## Minimum direct gaps of crystals that contain nitrogen

The table lists minimum direct gaps for 12 crystals that contain nitrogen, calculated at the rSCAN level with VASP 6.6.1. The underlying crystal structures were obtained by relaxation with r2SCAN. The mean atomic mass is not a calculated result but follows from the formula.

```
crystal           mean atomic mass (u)  minimum direct gap (eV)
Li4HN (I4_1/a)                     7.1                      2.8
Sc3InN4 (C2/m)                    38.2                      1.1
YScAlN3 (Imm2)                    33.8                      1.5
Si2GeN4 (P2_1/m)                  26.4                      4.4
CdCN2 (R-3m)                      38.1                      2.8
ScGa2In3N6 (C2)                   51.1                      1.7
GaB2N3 (Imm2)                     22.2                      3.7
SiGe5N8 (Pm)                      35.9                      3.1
Y3In2N5 (Immm)                    56.6                      1.3
AlB3P2N2 (P3m1)                   18.7                      1.0
YScBN3 (Imm2)                     31.1                      1.1
B2PN (R3m)                        16.7                      1.6
```

Sorting by minimum direct gap reveals no consistent pattern in the mean atomic mass. The minimum direct gap ranges from 1.0 eV for AlB3P2N2 to 4.4 eV for Si2GeN4.